# Calculated electron affinity, ionisation energy and minimum direct gap of films with (001) faces

The table holds calculated electron affinity, ionisation energy and minimum direct gap of 6 films with (001) faces. Method: PBE+D3. Program: GPAW 26.7.0. The structures used here come from a relaxation with PBEsol. That step came first.

| crystal | crystal structure | film | electron affinity (eV) | ionisation energy (eV) | minimum direct gap (eV) |
|---|---|---|---|---|---|
| BeO(001) | P4_2/mnm | 6.7 Å | 1.597 | 6.88 | 5.28 |
| Na5Br2Cl3(001) | C2/m | 12.8 Å | 2.033 | 6.58 | 4.54 |
| NaBr(001) | rock salt | 5.9 Å | 2.117 | 6.51 | 4.39 |
| TeO2(001) | P4_32_12 | 9.3 Å | 2.816 | 5.26 | 2.67 |
| SiO2(001) | P4_12_12 | 7.0 Å | 3.837 | 7.79 | 3.98 |
| BiAsO4(001) | I4_1/a | 5.8 Å | 4.221 | 6.83 | 2.81 |

- Crystals with a larger electron affinity mostly have a smaller minimum direct gap.
- Compare SiO2(001) and TeO2(001). For SiO2(001), the electron affinity is 3.837 eV, for TeO2(001) it is 2.816 eV. So the electron affinity of SiO2(001) is larger. But the minimum direct gap of SiO2(001), 3.98 eV, is larger than that of TeO2(001), 2.67 eV.
- BiAsO4(001) has the largest electron affinity in the table, 4.221 eV. The smallest electron affinity belongs to BeO(001), with 1.597 eV.